Calculated mean nearest-neighbour distance, formation energy, density of states near the Fermi level and basal-plane phonon-limited resistivity at 300 K of crystals that contain tantalum

The mean nearest-neighbour distance, formation energy, density of states near the Fermi level and basal-plane phonon-limited resistivity at 300 K were calculated for 8 crystals that contain tantalum. The method is r2SCAN. The program is the unnamed code.

| crystal | structure | mean nearest-neighbour distance (Å) | formation energy (eV/atom) | DOS within 0.2 eV of the Fermi level (states/eV per atom) | basal-plane phonon-limited resistivity at 300 K (μΩ cm) |
|---|---|---|---|---|---|
| TaAlC2 | R-3m | 2.1803 | −0.26 | 0.135 | 26.0 |
| TaW2CN2 | P-6m2 | 2.1959 | −0.64 | 0.294 | 17.7 |
| ZrTaAlC | P6_3mc | 2.3825 | −0.71 | 0.319 | 17.2 |
| TiTaC2 | R3m | 2.0544 | −0.35 | 0.322 | 22.5 |
| TaNbC2 | P-3m1 | 2.2695 | −0.36 | 0.396 | 40.5 |
| Ta3Cu2 | I4/mmm | 2.6771 | 0.04 | 0.526 | 18.3 |
| TaAlCoNi | P4mm | 2.4953 | −0.37 | 0.593 | 16.9 |
| TiTaW2 | P4/mmm | 2.7707 | 0.01 | 1.186 | 14.3 |

Crystals with a larger mean nearest-neighbour distance mostly have a higher density of states near the Fermi level. Compare TaW2CN2 and TiTaC2. TaW2CN2 has a larger mean nearest-neighbour distance, 2.1959 Å against 2.0544 Å. Yet its density of states near the Fermi level is lower, 0.294 states/eV per atom against 0.322 states/eV per atom.